For 8 crystals of two elements, the table gives the minimum direct gaps. These are calculated values, obtained with r2SCAN+rVV10 in VASP 6.6.1. Before these calculations, the structures were relaxed with a different method, PBEsol. Unlike the other columns, the mean atomic mass needs no calculation of this kind, since the formula alone fixes it.

| crystal | minimum direct gap (eV) | mean atomic mass (u) |
|---|---|---|
| WSe3 (P4/mbm) | 0.814 | 105 |
| Si7Ge5 (Cm) | 1.212 | 47 |
| Bi2Se3 (Pnma) | 1.225 | 131 |
| Ga2O3 (C2/m) | 2.928 | 37 |
| SnO2 (P1) | 2.930 | 50 |
| TiO2 (Pbcn) | 3.043 | 27 |
| Si3N4 (Fd-3m) | 3.989 | 20 |
| MgF2 (P4_2/mnm) | 7.911 | 21 |

As a rule of thumb, a larger minimum direct gap goes with a lower mean atomic mass in this table, with some exceptions. Bi2Se3 and WSe3 go against the tendency. Although the minimum direct gap of Bi2Se3 is larger (1.225 eV versus 0.814 eV), its mean atomic mass is higher than that of WSe3 (131 u versus 105 u).

The minimum direct gap is largest for MgF2, at 7.911 eV, and smallest for WSe3, at 0.814 eV. Although Si7Ge5 and Bi2Se3 are nearly equal in minimum direct gap, at 1.212 eV and 1.225 eV, they differ clearly in mean atomic mass, at 47 u and 131 u.